The table lists minimum direct gap and effective electron mass for 12 crystals of four elements. All values were calculated with PBEsol in VASP.

```
crystal      structure  minimum direct gap (eV)  electron mass (mₑ)
ZrSnPb2O6        Fm-3m                    2.487                0.27
Y3AlCdS7          P6_3                    2.139                0.55
Cd5PbSe3S3          Cm                    1.177                0.19
ScZn4AlO7     P6_3/mmc                    1.811                0.28
TiSi2GeO8           Pm                    1.349                0.99
Cs2SnPbBr6        P4/m                    0.961                0.17
BeCd3Se2S2        Cmm2                    1.286                0.14
AlGa2In3N6          Cm                    0.679                0.10
Na2Li2SeS          R3m                    2.602                0.29
Cs2Sn2BrCl5     I4/mmm                    0.400                0.10
GaInHgS4          Aem2                    0.806                0.15
BaCaSO            Cmcm                    2.021                0.66
```

The effective electron mass follows the minimum direct gap in most cases. A larger minimum direct gap tends to mean a larger effective electron mass. Compare ZrSnPb2O6 with TiSi2GeO8. ZrSnPb2O6 has the larger minimum direct gap (2.487 eV against 1.349 eV), but its effective electron mass is smaller (0.27 mₑ against 0.99 mₑ). The mean effective electron mass is 0.55 mₑ over the 4 crystals that contain oxygen. Over the others it is 0.21 mₑ.